# Crystals that contain arsenic: longitudinal speed of sound, density and Poisson's ratio

The table lists the longitudinal speed of sound, density and Poisson's ratio of 17 crystals that contain arsenic, calculated with PET-OMat-S+D3(BJ) in UPET 0.3.1.

```
crystal             longitudinal speed of sound (km/s)  density (g/cm³)  Poisson's ratio
Cd2AsI (R3m)                                     2.532              5.4           0.3813
Al3In3Bi3As2P (Cm)                               3.751              5.7           0.2882
In4SbAsP2 (Amm2)                                 4.084              5.2           0.2958
AlGaInSb2As (Pm)                                 4.123              5.1           0.2836
Al2In4SbAs5 (Cm)                                 4.193              5.1           0.2974
In5As3N2 (C2)                                    4.354              6.1           0.3121
Al2In5As6P (Imm2)                                4.452              5.0           0.2904
In5AsP4 (Imm2)                                   4.537              4.9           0.2942
AlGaInAs3 (Pm)                                   4.665              4.9           0.2821
GaAs (zinc blende)                               4.759              5.2           0.2533
Ga5SbAsP3 (P1)                                   5.173              4.8           0.2438
GaAlAs2 (P-4m2)                                  5.245              4.5           0.2605
Al2GaAs3 (Cc)                                    5.417              4.2           0.2642
Ga3AsP2 (Imm2)                                   5.499              4.6           0.2461
Al5As4P (Cm)                                     6.093              3.5           0.2734
Al4As3P (P-43m)                                  6.185              3.4           0.2718
B3AsP2 (Imm2)                                    9.341              3.9           0.1404
```

In most cases, the longitudinal speed of sound is lower where the density is higher. In5As3N2 runs against this: its density is higher than that of In4SbAsP2 (6.1 g/cm³ against 5.2 g/cm³), yet its longitudinal speed of sound is higher (4.354 km/s against 4.084 km/s). The highest density belongs to In5As3N2, at 6.1 g/cm³. The lowest density belongs to Al4As3P, at 3.4 g/cm³. The mean density is 5.2 g/cm³ among the 8 crystals that contain indium and 4.4 g/cm³ among the others.